The table lists the density, mean nearest-neighbour distance and formation energy of 11 crystals of space group C2/m, all calculated with PBEsol in GPAW.

| crystal | density (g/cm³) | mean nearest-neighbour distance (Å) | formation energy (eV/atom) |
|---|---|---|---|
| Ta5MoC6 | 13.70 | 2.205 | -0.549 |
| Pb6C5 | 11.19 | 2.453 | 1.563 |
| Cu5AuSn6 | 8.91 | 2.613 | -0.098 |
| Pb6SeS5 | 7.87 | 2.943 | -0.548 |
| BiSbTe2Se2 | 6.45 | 2.702 | -0.157 |
| ZnSn2O3 | 6.11 | 2.102 | -1.284 |
| AlGaTe3 | 5.64 | 2.662 | -0.266 |
| MgHfTiO5 | 5.58 | 1.946 | -3.165 |
| Ti3SiSe8 | 5.40 | 2.481 | -0.794 |
| Si3SnO8 | 5.15 | 1.812 | -2.399 |
| TiO | 5.05 | 2.023 | -2.633 |

Sort by formation energy and the density mostly climbs along, though a few crystals step out of line. The trend fails for BiSbTe2Se2 and Ta5MoC6. BiSbTe2Se2 leads in formation energy, -0.157 eV/atom to -0.549 eV/atom, and yet its density of 6.45 g/cm³ is lower than the 13.70 g/cm³ of Ta5MoC6. Compare Ta5MoC6 and Pb6SeS5: the formation energy is almost equal (-0.549 eV/atom against -0.548 eV/atom), the density is not (13.70 g/cm³ against 7.87 g/cm³).